# Calculated surface energy, mean nearest-neighbour distance, electron affinity and ionisation energy of films that contain aluminium

Below, the surface energy, mean nearest-neighbour distance, electron affinity and ionisation energy are listed for 8 films that contain aluminium. These values were obtained from calculations with PBEsol in the unnamed code.

| crystal | crystal structure | film | surface energy (J/m²) | mean nearest-neighbour distance (Å) | electron affinity (eV) | ionisation energy (eV) |
|---|---|---|---|---|---|---|
| AlGaPN(11-20) | R3m | 10.3 Å | 0.36 | 1.94 | 4.40 | 4.51 |
| Sc3AlN4(11-20) | R-3m | 7.7 Å | 2.91 | 2.07 | 3.23 | 3.38 |
| AlGa4As3P2(100) | I-4m2 | 3.9 Å | 0.63 | 2.34 | 3.81 | 5.41 |
| ScAl2InN4(11-20) | P3m1 | 8.3 Å | 1.55 | 1.93 | 3.39 | 4.82 |
| AlGa2In3As3P3(010) | Cm | 18.3 Å | 0.53 | 2.44 | 4.10 | 4.87 |
| AlGa2SbAs2(11-20) | P3m1 | 8.2 Å | 0.61 | 2.47 | 4.13 | 4.91 |
| AlCuO2(10-10) | P6_3/mmc | 7.4 Å | 1.08 | 1.84 | 3.42 | 4.85 |
| AlBiO3(11-20) | R3c | 10.7 Å | 1.34 | 1.94 | 3.74 | 5.93 |

The largest electron affinity in the table is found for AlGaPN(11-20) (4.40 eV), and the smallest for Sc3AlN4(11-20) (3.23 eV). The surface energy and the electron affinity broadly run in opposite directions: the crystals with a higher surface energy mostly have a smaller electron affinity. Against this tendency, AlGa2SbAs2(11-20) has a higher surface energy than AlGa2In3As3P3(010) (0.61 J/m² against 0.53 J/m²) and still a larger electron affinity (4.13 eV against 4.10 eV). The mean electron affinity is 4.11 eV among the 4 crystals that contain gallium and 3.45 eV among the others.